We begin with a table of 10 crystals that contain nitrogen and their band gaps. The values come from calculations with PBE, carried out in ABINIT. Before these calculations, the structures had been relaxed with another method, PBE+D3(BJ). The mean atomic mass in the table is not a result of the calculations. It follows directly from the formula.

```
crystal           band gap (eV)  mean atomic mass (u)
Al3B3PN5 (P3m1)            1.18                 17.87
AlB3P2N2 (P3m1)            0.00                 18.67
GaB3P2N2 (P3m1)            0.00                 24.01
Al2PN (P-6m2)              0.33                 24.74
Ti2BrN2Cl (Pmm2)           0.62                 39.85
Zn2NCl (P3m1)              0.00                 45.05
AlAgNCl (R3m)              0.00                 46.08
Zr2BrN2Cl (Pmm2)           1.82                 54.30
AlAuNCl (R3m)              0.00                 68.35
Hf2BrN2Cl (Pmm2)           2.20                 83.39
```

The series Ti2BrN2Cl 0.62 eV, Zr2BrN2Cl 1.82 eV, Hf2BrN2Cl 2.20 eV differs in a single element, taken further down the same group each time. Along it the band gap grows at every step. The mean atomic mass and the band gap seem to vary independently of each other in this table. Measured band gaps are usually larger than those calculated with PBE. These results do not establish that each crystal can be made. A few of them exist only as entries on paper.